**A table of defect formation energy, outward shift of the neighbours and maximum shift of a host atom for point defects in crystals that contain tungsten**

We calculated the defect formation energy, outward shift of the neighbours and maximum shift of a host atom for 9 point defects in crystals that contain tungsten, using PET-OMat-S+D3(BJ) in UPET, and collected the results in the table that follows.

```
crystal    crystal structure                                            defect  defect formation energy (eV)  mean outward shift of neighbours (Å)  max. shift of a host atom (Å)
WMoTeS3                 P3m1                S-on-Mo antisite, cell of 24 atoms                           5.7                                 0.063                          0.127
W3MoSe4S4               Pmm2         W vacancy (site 1 of 3), cell of 23 atoms                           6.1                                −0.011                          0.071
W2Se3S                  C2/m        Se vacancy (site 3 of 3), cell of 23 atoms                           3.2                                −0.049                          0.064
WMoSe3S                 P3m1                       W vacancy, cell of 23 atoms                           4.5                                −0.053                          0.061
WMoS4                    R3m         S vacancy (site 2 of 4), cell of 23 atoms                           3.4                                −0.006                          0.059
WSeS                    P3m1  Se-on-S antisite (site 3 of 4), cell of 36 atoms                           0.5                                 0.044                          0.050
WTeSe                  P-6m2               Se-on-Te antisite, cell of 24 atoms                          −0.7                                −0.029                          0.030
WMo3S8                  Pmm2        Mo vacancy (site 3 of 3), cell of 23 atoms                           6.7                                −0.026                          0.030
WMo3Se8                P-6m2  W-on-Mo antisite (site 1 of 2), cell of 48 atoms                           0.4                                 0.003                          0.006
```

The S-on-Mo antisite in WMoTeS3 comes out with the largest outward shift of the neighbours in the table, 0.063 Å, while the W vacancy in WMoSe3S has the smallest, −0.053 Å. Knowing the maximum shift of a host atom of a crystal here doesn't tell you much about its outward shift of the neighbours, since the two aren't related in any obvious way. All the defects are neutral, with energies taken for atoms exchanged with the pure elements.